**On the distance to the site's neighbours and maximum gap near the Fermi level of point defects in crystals that contain molybdenum**

Calculations with PBE+D3(BJ) in VASP 6.6.1 gave the distance to the site's neighbours and maximum gap near the Fermi level listed here for 17 point defects in crystals that contain molybdenum.

<table>
<tr><th>crystal</th><th>crystal structure</th><th>defect</th><th>mean distance to neighbours (Å)</th><th>max. gap near the Fermi level (eV)</th></tr>
<tr><td>WMo3Se4S4</td><td>P3m1</td><td>8.33% P</td><td>2.414</td><td>0.23</td></tr>
<tr><td>WMo3S8</td><td>Pmm2</td><td>In-doped, cell of 24 atoms</td><td>2.541</td><td>0.27</td></tr>
<tr><td>Mo2TeSe2S</td><td>P3m1</td><td>12.5% Sb</td><td>2.822</td><td>0.29</td></tr>
<tr><td>WMoTeSe3</td><td>P3m1</td><td>P-doped, cell of 36 atoms</td><td>2.414</td><td>0.33</td></tr>
<tr><td>MoSe2</td><td>P6_3/mmc</td><td>P-doped, cell of 24 atoms</td><td>2.405</td><td>0.34</td></tr>
<tr><td>Mo2TeSe3</td><td>P3m1</td><td>V-doped, cell of 24 atoms</td><td>2.567</td><td>0.38</td></tr>
<tr><td>WMo3TeSe7</td><td>Cm</td><td>As-doped, cell of 24 atoms</td><td>2.531</td><td>0.38</td></tr>
<tr><td>WMoSe4</td><td>P-3m1</td><td>Br-doped, cell of 36 atoms</td><td>2.631</td><td>0.42</td></tr>
<tr><td>WMo3Se5S3</td><td>P3m1</td><td>20% As</td><td>2.575</td><td>0.44</td></tr>
<tr><td>WMo3SeS7</td><td>P3m1</td><td>I-doped, cell of 48 atoms</td><td>2.772</td><td>0.48</td></tr>
<tr><td>MoS2</td><td>P6_3/mmc</td><td>6.25% As</td><td>2.526</td><td>0.51</td></tr>
<tr><td>Mo4Se7S</td><td>P3m1</td><td>Cl-doped, cell of 36 atoms</td><td>2.480</td><td>0.60</td></tr>
<tr><td>WMoSe2S2</td><td>R3m</td><td>Cl-doped, cell of 24 atoms</td><td>2.501</td><td>0.60</td></tr>
<tr><td>WMoS4</td><td>P-6m2</td><td>Cl-doped, cell of 24 atoms</td><td>2.509</td><td>0.60</td></tr>
<tr><td>W3MoSe4S4</td><td>P-6m2</td><td>As-doped, cell of 36 atoms</td><td>2.537</td><td>0.63</td></tr>
<tr><td>Mo2SeS3</td><td>C2/m</td><td>W-doped, cell of 24 atoms</td><td>2.442</td><td>0.72</td></tr>
<tr><td>MoSeS</td><td>R3m</td><td>25% Cl, −3% biaxial strain in the (0001) plane</td><td>2.462</td><td>0.82</td></tr>
</table>

- For maximum gap near the Fermi level, the extremes were MoSeS with 25% Cl at 0.82 eV and WMo3Se4S4 with 8.33% P at 0.23 eV.
- In this set, the maximum gap near the Fermi level did not follow the distance to the site's neighbours in any recognisable pattern.
- Although In-doped WMo3S8 and As-doped W3MoSe4S4 were nearly equal in distance to the site's neighbours (2.541 Å, 2.537 Å), the maximum gap near the Fermi level was 0.27 eV for In-doped WMo3S8 and 0.63 eV for As-doped W3MoSe4S4.